We compute the maximum atomic spin moment and mean nearest-neighbour distance of 17 crystals that contain chromium with PBEsol, using GPAW, and collect the results in the table below. We obtain the mean atomic mass from the chemical formula, not from the calculations.

| crystal | max. spin moment of an atom (μB) | mean nearest-neighbour distance (Å) | mean atomic mass (u) |
|---|---|---|---|
| K3CrF6 (Fm-3m) | 2.695 | 2.195 | 28 |
| Nb5CrGa2 (P-4m2) | 1.340 | 2.581 | 82 |
| TiCrCo2Sb2 (R3m) | 2.295 | 2.478 | 77 |
| CaNbCrPbO6 (F-43m) | 2.499 | 2.108 | 49 |
| ZnCrFeNi (P4mm) | 2.593 | 2.476 | 58 |
| NbCrPb (P-62m) | 2.284 | 2.796 | 117 |
| CrMoB4 (Immm) | 1.424 | 1.927 | 32 |
| LaCrGe3 (P6_3/mmc) | 1.323 | 2.593 | 82 |
| ZnCrFeHg (P4mm) | 2.856 | 2.613 | 93 |
| KCrAs2O7 (C2) | 2.656 | 1.819 | 32 |
| Cr6AlSiC4 (P-6m2) | 0.836 | 2.059 | 35 |
| CrF2 (P2_1/c) | 3.463 | 1.965 | 30 |
| Mg2CrB6 (P6/mmm) | 1.190 | 1.954 | 18 |
| CrAl8Mo (C2/m) | 0.559 | 2.643 | 36 |
| Rb3CrBr6 (I4/mmm) | 2.740 | 2.739 | 79 |
| NaCrSe2 (R-3m) | 2.794 | 2.636 | 58 |
| ZnCr4CuSe8 (F-43m) | 2.667 | 2.417 | 69 |

The largest mean nearest-neighbour distance belongs to NbCrPb (2.796 Å) and the smallest mean nearest-neighbour distance to KCrAs2O7 (1.819 Å). The mean atomic mass and the mean nearest-neighbour distance follow a common trend: where the mean atomic mass is higher, the mean nearest-neighbour distance is usually larger too.

Compared with CrAl8Mo, TiCrCo2Sb2 has a higher mean atomic mass (77 u against 36 u), yet a smaller mean nearest-neighbour distance (2.478 Å against 2.643 Å), contrary to the trend. The trend also fails for Nb5CrGa2 relative to NaCrSe2. For Nb5CrGa2 we obtain a mean atomic mass of 82 u and a mean nearest-neighbour distance of 2.581 Å, and for NaCrSe2 the values are 58 u and 2.636 Å. Thus Nb5CrGa2 has the higher mean atomic mass but the smaller mean nearest-neighbour distance.